### Crystals that contain tin, volume per atom and density

This table holds calculated volume per atom and density for 9 crystals that contain tin. The method was LDA, and the program was Quantum ESPRESSO. Unlike the other columns, mean atomic mass is taken from the formula, not calculated.

```json
[
  {"crystal": "Y3SnC", "structure": "Pm-3m", "mean atomic mass (u)": 79, "volume per atom (Å³)": 22.0, "density (g/cm³)": 6.008},
  {"crystal": "Sn5Te2S3", "structure": "I4/mmm", "mean atomic mass (u)": 94, "volume per atom (Å³)": 26.0, "density (g/cm³)": 6.040},
  {"crystal": "SiGeSn2O8", "structure": "I-4", "mean atomic mass (u)": 39, "volume per atom (Å³)": 9.8, "density (g/cm³)": 6.573},
  {"crystal": "Rb2Sn2O3", "structure": "R-3m", "mean atomic mass (u)": 65, "volume per atom (Å³)": 21.5, "density (g/cm³)": 5.034},
  {"crystal": "CoAuSn2", "structure": "Imm2", "mean atomic mass (u)": 123, "volume per atom (Å³)": 18.6, "density (g/cm³)": 11.014},
  {"crystal": "SiSn", "structure": "Imm2", "mean atomic mass (u)": 73, "volume per atom (Å³)": 26.1, "density (g/cm³)": 4.670},
  {"crystal": "K2SnBiAsS6", "structure": "P3", "mean atomic mass (u)": 61, "volume per atom (Å³)": 25.1, "density (g/cm³)": 4.044},
  {"crystal": "TaSn2BiO6", "structure": "Fm-3m", "mean atomic mass (u)": 72, "volume per atom (Å³)": 14.8, "density (g/cm³)": 8.119},
  {"crystal": "Sn3N4", "structure": "Fd-3m", "mean atomic mass (u)": 59, "volume per atom (Å³)": 12.9, "density (g/cm³)": 7.556}
]
```

At the ends of the volume per atom range stand SiGeSn2O8, with 9.8 Å³, and SiSn, with 26.1 Å³. Where the volume per atom is larger, the density is mostly lower. CoAuSn2 and SiGeSn2O8 go against this tendency. The volume per atom of CoAuSn2 is 18.6 Å³ and that of SiGeSn2O8 is 9.8 Å³, but the density of CoAuSn2, 11.014 g/cm³, is higher than that of SiGeSn2O8, 6.573 g/cm³. Heavier atoms explain why CoAuSn2 is denser than SiGeSn2O8 even with a larger volume per atom. Its mean atomic mass is 123 u, against 39 u for SiGeSn2O8. The tendency likewise fails for Sn5Te2S3 against Rb2Sn2O3: a larger volume per atom (26.0 Å³ against 21.5 Å³) goes with a higher density (6.040 g/cm³ against 5.034 g/cm³). Sn5Te2S3 is denser than Rb2Sn2O3 despite a larger volume per atom. Its atoms are heavier on average, at 94 u against 65 u, and that accounts for the difference. Split by whether they contain oxygen, the crystals give mean volumes per atom of 15.4 Å³ for the 3 that do and 21.8 Å³ for the others.